Computed volume per atom and formation energy for crystals that contain indium

Calculated values of volume per atom and formation energy for 12 crystals that contain indium are collected in the table. The calculations used PBEsol in VASP.

| crystal | volume per atom (Å³) | formation energy (eV/atom) |
|---|---|---|
| GaInN2 (P-3m1) | 13.053 | -0.06 |
| AlGa2In2Sb5 (C222_1) | 31.105 | -0.08 |
| GdInCuO4 (I4mm) | 12.022 | -1.92 |
| RbIn2AgBr8 (P-1) | 30.792 | -1.00 |
| Zn2AlInP2S2 (R3m) | 21.157 | -0.56 |
| Sc3In2N5 (R3m) | 14.727 | -1.04 |
| In4Pd (I4_1/a) | 22.757 | -0.22 |
| Zn2In2Se3S (P4/mmm) | 20.710 | -0.42 |
| Ta7In (Im-3m) | 17.915 | 0.07 |
| InNi3 (I4/mmm) | 12.479 | -0.08 |
| ZrIn3N4 (Pm-3m) | 12.727 | -0.24 |
| In6As4PN (Pmm2) | 25.192 | -0.10 |

Ta7In shows the highest formation energy here (0.07 eV/atom), GdInCuO4 the lowest (-1.92 eV/atom). Here, knowing the volume per atom of a crystal says little about its formation energy. A clear contrast appears between AlGa2In2Sb5 and RbIn2AgBr8: nearly equal in volume per atom (31.105 Å³, 30.792 Å³), they differ in formation energy (-0.08 eV/atom, -1.00 eV/atom).